Change in volume per atom and distance to the site's neighbours, point defects in crystals that contain sulfur

Calculated change in volume per atom and distance to the site's neighbours of 13 point defects in crystals that contain sulfur. Method GFN1-xTB, program tblite.

```
crystal,crystal structure,defect,change in volume (%),mean distance to neighbours (Å)
W4Se5S3,P3m1,"Mo-doped, cell of 36 atoms",0.20,2.537
W2MoS6,Cm,"Ta-doped, cell of 36 atoms",-0.97,2.441
TiS2,I4_1/amd,"In-doped, cell of 24 atoms",-7.92,2.551
Be4Se3S,P-43m,"Bi-doped, cell of 32 atoms",3.78,2.427
W2Mo2Se7S,P3m1,"Bi-doped, cell of 36 atoms",3.29,2.733
WMoSe2S2,Pm,25% N,-1.86,2.004
MoS2,P6_3/mmc,"12.5% Nb, +1% biaxial strain in the (0001) plane",-0.97,2.413
WMo3S8,Cm,"Ta-doped, cell of 48 atoms",-0.79,2.439
Mo2Se3S,Pmn2_1,"As-doped, cell of 24 atoms",-3.55,2.617
Mo4Se5S3,Pm,10% As,-3.67,2.620
W3MoSe5S3,P3m1,"Bi-doped, cell of 36 atoms",0.53,3.000
W3MoSe3S5,Cm,20% P,-0.69,2.451
WS2,P6_3/mmc,"V-doped, +2.4% biaxial strain in the (0001) plane, cell of 24 atoms",-1.17,2.384
```

Change in volume per atom shows no clear dependence on distance to the site's neighbours among these crystals. Distance to the site's neighbours ranges from 2.004 Å for WMoSe2S2 with 25% N to 3.000 Å for Bi-doped W3MoSe5S3. Distance to the site's neighbours hardly separates Mo-doped W4Se5S3 and In-doped TiS2 (2.537 Å, 2.551 Å), but change in volume per atom does (0.20 %, −7.92 %).